**Table of volumes per atom for crystals that contain copper**

I ran LDA calculations in SIESTA for 11 crystals that contain copper. The table gives their volumes per atom. Mean atomic mass needs no calculation here. The formula alone gives it. Not all of these crystals are known to be makeable. Calculations of this kind cannot settle that. Some exist only on paper.

| crystal | structure | volume per atom (Å³) | mean atomic mass (u) |
|---|---|---|---|
| HfTiCuBi3 | Pmm2 | 21.561 | 152.8 |
| GaCuI4 | C2/m | 29.166 | 106.8 |
| In2CuAg | P-6m2 | 17.924 | 100.3 |
| Ti3Cu5IrW | Amm2 | 13.082 | 83.7 |
| CsRbInCuCl6 | F-43m | 24.179 | 60.9 |
| KCuAs | P6_3/mmc | 22.996 | 59.2 |
| Al2CuRh | P4/mmm | 12.747 | 55.1 |
| Cu2S | P4_32_12 | 13.786 | 53.1 |
| Al3NiCuRh | Amm2 | 12.310 | 51.0 |
| Sc2CuAgO4 | P-6m2 | 12.699 | 40.7 |
| CuAsH4 | Cmmm | 8.498 | 23.8 |

GaCuI4 has the largest volume per atom in the table, at 29.166 Å³. CuAsH4 has the smallest, at 8.498 Å³. Crystals with a higher mean atomic mass mostly have a larger volume per atom as well. It is a tendency, not a strict rule. Against this, HfTiCuBi3 has a higher mean atomic mass than CsRbInCuCl6 (152.8 u against 60.9 u). Its volume per atom, 21.561 Å³, is smaller than that of CsRbInCuCl6, 24.179 Å³.